# On the surface energy and work function of films that contain silicon

The table below collects the surface energy and work function of 15 films that contain silicon, all of which were calculated with PBEsol in Quantum ESPRESSO.

```
crystal          crystal structure    film  surface energy (J/m²)  work function (eV)
CoNiSi4(100)                  Pmmn   7.5 Å                   1.78                 5.1
IrSi(001)                    P2_13   7.1 Å                   1.60                 4.8
RuSi(001)                    P2_13  11.7 Å                   2.41                 4.7
NiPdSi(11-20)                 P3m1   4.0 Å                   1.67                 4.7
WSiGe(010)                      Cm   4.6 Å                   2.07                 4.7
SiPbC2(11-20)                  R3m   8.5 Å                   1.37                 4.6
TiNiSi(010)                   Pnma   7.3 Å                   2.85                 4.5
CoNiSi(100)                   Pnma   9.8 Å                   2.60                 4.4
W3Si4Ge2(010)                 Fmm2  13.8 Å                   2.19                 4.4
MoSi2(0001)                 P6_222  11.0 Å                   2.29                 4.3
SiSn3(110)                   I-42d   5.6 Å                   0.40                 4.2
TiSiGe(001)                   C2/c   4.3 Å                   1.79                 4.0
ZrIr2MoSi2(010)             Pmc2_1   7.2 Å                   2.77                 4.0
HfTiSi(001)                   Cmcm   6.4 Å                   1.65                 4.0
BaSi(001)                     Cmcm   4.1 Å                   0.63                 2.2
```

Within this set, CoNiSi4(100) has the largest work function, at 5.1 eV, whereas BaSi(001) has the smallest work function, at 2.2 eV. No clear relation between the work function and the surface energy emerges from these results.